Here we collect calculated values of the minimum direct gap, mean nearest-neighbour distance and electron affinity for 9 films that contain nitrogen. Every value comes from PBE calculations run in the unnamed plane-wave code.

| crystal | crystal structure | film | minimum direct gap (eV) | mean nearest-neighbour distance (Å) | electron affinity (eV) |
|---|---|---|---|---|---|
| YScAlInN4(010) | Cm | 3.5 Å | 1.6 | 1.928 | 2.5 |
| NaGe2N3(110) | Cmc2_1 | 10.1 Å | 2.1 | 1.913 | 2.8 |
| AlN(110) | zinc blende | 13.9 Å | 2.8 | 1.873 | 3.0 |
| Y2Sc3N5(110) | I4/mmm | 7.1 Å | 0.2 | 2.239 | 3.0 |
| Y2ScInN4(100) | I4/mmm | 7.2 Å | 0.2 | 2.275 | 3.2 |
| ZnSiN2(11-20) | P3m1 | 13.8 Å | 0.9 | 1.777 | 4.1 |
| GaIn2As2N(100) | Imm2 | 7.8 Å | 0.7 | 2.204 | 4.2 |
| GaIn3N4(010) | Cm | 5.2 Å | 0.4 | 2.022 | 4.8 |
| Sn3N4(0001) | P6_3/m | 3.5 Å | 1.3 | 2.037 | 4.9 |

As a general trend, a crystal with a larger mean nearest-neighbour distance tends to have a smaller minimum direct gap. The trend does not hold for YScAlInN4(010) and ZnSiN2(11-20). Although the mean nearest-neighbour distance of YScAlInN4(010) is larger (1.928 Å against 1.777 Å), its minimum direct gap of 1.6 eV is larger than the 0.9 eV of ZnSiN2(11-20). For the mean nearest-neighbour distance, the extremes are Y2ScInN4(100) (2.275 Å) and ZnSiN2(11-20) (1.777 Å), the former being the largest and the latter the smallest.